**Calculated substitution energy and distance to the site's neighbours of lithium-doped crystals**

With SevenNet-l3i5+D3(BJ) in SevenNet, the substitution energy and distance to the site's neighbours were calculated for 6 lithium-doped crystals. The table collects the results.

| crystal | crystal structure | defect | substitution energy (eV) | mean distance to neighbours (Å) |
|---|---|---|---|---|
| Na2O | antifluorite | Li-doped, cell of 48 atoms | -0.4 | 2.25 |
| ZnCd2Te3 | P3m1 | Li-doped, cell of 24 atoms | -0.7 | 2.69 |
| GaAgTe2 | I-42d | Li-doped, cell of 32 atoms | -0.3 | 2.57 |
| KMgAs | Pmmn | Li-doped, −3% biaxial strain in the (100) plane, cell of 24 atoms | 0.2 | 2.71 |
| HgCdTe2 | R3m | Li-doped, cell of 28 atoms | -1.3 | 2.66 |
| Sb2Te3 | R-3m | Li-doped, cell of 35 atoms | -1.1 | 2.96 |

No clear connection between distance to the site's neighbours and substitution energy can be seen in these data. Similar distance to the site's neighbours (2.69 Å for Li-doped ZnCd2Te3, 2.71 Å for Li-doped KMgAs) goes here with a clearly different substitution energy (-0.7 eV and 0.2 eV).